Listed below are 7 crystals of space group P-31m that contain oxygen together with their density, transverse speed of sound, shear modulus and lattice parameter c. These quantities were computed at the SevenNet-0 level, and SevenNet was used for all calculations.

| crystal | density (g/cm³) | transverse speed of sound (km/s) | shear modulus (GPa) | c (Å) |
|---|---|---|---|---|
| PbAs2O6 | 6.299 | 2.8 | 49 | 5.580 |
| ThSn2O6 | 7.298 | 2.8 | 57 | 5.054 |
| ThHf2O6 | 8.875 | 2.7 | 63 | 4.982 |
| ThZr2O6 | 6.442 | 3.0 | 58 | 4.973 |
| NiP2O6 | 4.483 | 4.4 | 85 | 4.574 |
| NiAs2O6 | 5.485 | 3.4 | 65 | 4.542 |
| NiSb2O6 | 6.202 | 3.0 | 57 | 4.526 |

A higher density is generally accompanied by a lower transverse speed of sound, although the trend is not strict. A deviation is observed for ThZr2O6 compared with PbAs2O6. Its density is higher (6.442 g/cm³ against 6.299 g/cm³), but its transverse speed of sound (3.0 km/s) is higher than that of PbAs2O6 (2.8 km/s). Of all entries, ThHf2O6 shows the highest density (8.875 g/cm³) and NiP2O6 the lowest (4.483 g/cm³).